The table below lists the lattice parameter a, elastic constant C12, transverse speed of sound and density I have calculated so far for 7 crystals with the rock-salt structure, using PBEsol in Quantum ESPRESSO.

```
crystal  a (Å)  C12 (GPa)  transverse speed of sound (km/s)  density (g/cm³)
PbO       5.18       60.7                              1.91            10.67
ZnTe      5.65       39.8                              1.86             7.10
TiAs      5.13       38.7                              3.35             6.06
NiS       4.65      104.9                              3.03             5.98
CsH       6.25        2.0                              1.43             3.67
LiCl      5.06       20.9                              3.31             2.17
LiH       3.98       10.5                              7.31             0.84
```

- On the whole, a higher elastic constant C12 is mostly found in the crystals whose density is higher.
- The trend does not hold for ZnTe and NiS. Although the density of ZnTe is higher (7.10 g/cm³ compared with 5.98 g/cm³), its elastic constant C12 of 39.8 GPa is lower than the 104.9 GPa of NiS.
- The elastic constant C12 ranges from 2.0 GPa for CsH to 104.9 GPa for NiS.
- Although TiAs (6.06 g/cm³) and NiS (5.98 g/cm³) are nearly equal in density, they differ clearly in elastic constant C12, with 38.7 GPa and 104.9 GPa respectively.